### Maximum zone-centre phonon frequency without LO shift, minimum optical phonon frequency and volume per atom of crystals that contain oxygen

The following 13 crystals that contain oxygen are listed with their maximum zone-centre phonon frequency without LO shift, minimum optical phonon frequency and volume per atom, as calculated with MACE-MPA-0 in the program MACE 0.3.16.

```
crystal     structure  max. phonon at Γ, no LO shift (cm⁻¹)  min. optical phonon at Γ (cm⁻¹)  volume per atom (Å³)
LiCu3O2         Pn-3m                                344.11                             -157                10.957
HfTi2RuO8          Pm                                729.43                             -160                11.334
ZnTeO4           P2/c                                693.23                               87                11.731
KLaTi2O6        I-42m                                784.43                             -108                12.096
Ca8ZnCuO10       R-3m                                518.12                              -65                13.266
K3TaNb2O9          Cm                                812.65                               72                13.511
LaY2TiO6         P3m1                                496.09                             -116                13.588
LaHfNO2          Pmma                                901.90                             -222                14.111
CaPbSb4O12      P-31m                                643.17                               61                14.562
Mg2CdSnO4        P4mm                                598.49                             -125                14.738
HfSnPb3O7        I4mm                                657.60                              -96                15.338
Ho2SO2          P-3m1                                437.89                               96                16.415
Hf3CO8            R3m                               1048.18                             -180                23.692
```

Knowing the maximum zone-centre phonon frequency without LO shift of a crystal in this table says little about its volume per atom.

Imaginary phonon frequencies appear in the table as negative values. Wherever they occur, the structure in its present form is not stable.